### Calculated density and volume per atom for crystals that contain silver

This page collects calculated density and volume per atom for 9 crystals that contain silver. The calculations used r2SCAN in VASP 6.6.1.

| crystal | structure | density (g/cm³) | volume per atom (Å³) |
|---|---|---|---|
| Mg2AlAgS4 | Aem2 | 2.9 | 21.937 |
| Cu7AgO4 | C2/m | 6.3 | 13.467 |
| BeAg2SiS4 | I-4 | 4.1 | 19.084 |
| Al8CuAg3 | C222 | 5.0 | 16.636 |
| Li2AgSb | F-43m | 5.6 | 17.978 |
| Ag2PtI3Br | Amm2 | 6.6 | 31.153 |
| AgAu3Pd | P3m1 | 13.9 | 19.211 |
| Ti3Ag | Pm-3n | 6.2 | 16.789 |
| AlAg3O3 | R32 | 6.3 | 14.904 |

The volume per atom ranges from 13.467 Å³ for Cu7AgO4 to 31.153 Å³ for Ag2PtI3Br. We see no clear pattern between density and volume per atom in this set. To get density, divide the mean atomic mass by the volume per atom. The mass is in u and the volume in Å³. Multiplying by 1.6605 turns this into g/cm³.